This entry covers 11 crystals that contain tellurium. Their formation energy, density, mean nearest-neighbour distance and band gap were calculated with optB88-vdW, using CP2K.

```
crystal      structure  formation energy (eV/atom)  density (g/cm³)  mean nearest-neighbour distance (Å)  band gap (eV)
TaPtTe2Se2          Pm                      -0.397            8.452                                2.619            0.0
W2Te3Se         P2_1/m                      -0.138            8.726                                2.722            0.0
Al2Ge2Te5        P-3m1                      -0.283            5.399                                2.902            0.0
Ta3WTe7Se           Pm                      -0.318            8.646                                2.787            0.0
V3WTe7Se            Pm                      -0.295            7.075                                2.691            0.0
Bi3SbTe4S2          Cm                      -0.304            6.708                                3.005            0.2
Sc2GeTe2Se2       Imm2                      -1.032            5.038                                2.723            0.4
WMoTe2Se2         P3m1                      -0.302            7.904                                2.641            0.5
WMoTe2Se2        P-6m2                      -0.333            7.989                                2.663            0.6
MgZn3Te4          P3m1                      -0.570            4.864                                2.714            1.1
Ba4Te3S          Pm-3m                      -1.953            4.830                                3.460            1.6
```

The mean band gap is 0.2 eV for the 7 crystals that contain selenium. It is 0.7 eV for the remaining ones. Where the band gap is larger, the formation energy is mostly lower. Compare WMoTe2Se2 (P3m1) with TaPtTe2Se2. The band gap of WMoTe2Se2 (P3m1) is larger, at 0.5 eV versus 0.0 eV. Its formation energy, at -0.302 eV/atom versus -0.397 eV/atom, is higher all the same.